Using the unnamed code with PBEsol, we obtained the elastic constant C13 and density of 9 crystals of space group P4/mmm, listed below.

```
crystal   C13 (GPa)  density (g/cm³)
NbNi2Rh       180.0            10.21
Ta3WMo2       178.0            15.52
MgZn3O4       139.2             6.13
MgNbPt2       129.6            13.48
TiMoC2        122.7             7.00
Ti5Ru3        115.5             7.72
Ti2NiMo       112.9             7.30
Nb3Al5         99.9             5.34
Mg5ZnSe6       36.7             4.59
```

The elastic constant C13 and the density broadly rise together: where the elastic constant C13 is higher, the density is mostly higher. The trend does not hold for MgZn3O4 and Ti5Ru3. Although MgZn3O4 has the higher elastic constant C13 (139.2 GPa versus 115.5 GPa), its density of 6.13 g/cm³ is lower than the 7.72 g/cm³ of Ti5Ru3.

The density is highest for Ta3WMo2 (15.52 g/cm³) and lowest for Mg5ZnSe6 (4.59 g/cm³). NbNi2Rh and Ta3WMo2 are close in elastic constant C13 (180.0 GPa, 178.0 GPa) yet far apart in density (10.21 g/cm³, 15.52 g/cm³).